## The Poisson's ratio and longitudinal speed of sound of crystals that contain tantalum

Below, the Poisson's ratio and longitudinal speed of sound of 7 crystals that contain tantalum are shown. These values were obtained from r2SCAN calculations in VASP.

| crystal | Poisson's ratio | longitudinal speed of sound (km/s) |
|---|---|---|
| TaPd (R-3m) | 0.358 | 4.486 |
| Ta3Au (Pm-3n) | 0.338 | 4.302 |
| TaNbBi2 (Imm2) | 0.324 | 3.837 |
| KTaO3 (Cmmm) | 0.298 | 6.034 |
| TaS (I4_1md) | 0.292 | 5.478 |
| TaIr5 (C2/m) | 0.259 | 5.377 |
| TaNbAl6 (Cmmm) | 0.176 | 7.157 |

Of all entries, the longitudinal speed of sound of TaNbAl6 is highest (7.157 km/s). That of TaNbBi2 is lowest (3.837 km/s). On the whole, the Poisson's ratio is lower in crystals whose longitudinal speed of sound is higher. The trend is not without exceptions. One exception is TaPd compared with TaNbBi2: TaPd has the higher longitudinal speed of sound of the two (4.486 km/s against 3.837 km/s), yet its Poisson's ratio is higher (0.358 against 0.324).